WC calculations in ABINIT gave the minimum direct gaps listed here for 15 crystals that contain oxygen. The structures used here came from an earlier relaxation with PBE. The mean atomic mass was not calculated but followed from the formula.

```
crystal     structure  minimum direct gap (eV)  mean atomic mass (u)
LuSc2AlO6          R3                    4.419                    39
ZrHfO4          P-4m2                    4.275                    56
TiSi2O6            C2                    4.229                    22
ZrHfO4             Pc                    4.106                    56
LaLuAl2O6       I-42m                    3.811                    46
SrZrHfPbO6        R3m                    3.717                    66
Si3SnO8            C2                    3.448                    28
LuTaO4          P-4m2                    2.633                    70
Zr2HfTiO8        Cmm2                    2.590                    45
Sr2HfTiO6      P4/mmm                    2.113                    50
NaSr3BiO6        R-3c                    1.877                    54
NaAgN2O4           Cm                    1.855                    28
SnO2           P6_222                    1.829                    50
MgZnO2            R3m                    1.581                    30
SnO2         P4_2/mnm                    0.518                    50
```

At the top of the range in minimum direct gap stood LuSc2AlO6 with 4.419 eV, and at the bottom SnO2 (P4_2/mnm) with 0.518 eV. Across these crystals, the minimum direct gap showed no clear dependence on the mean atomic mass. Of the crystals listed, 3 contain tin. Their mean minimum direct gap was 1.932 eV, that of the others 3.100 eV.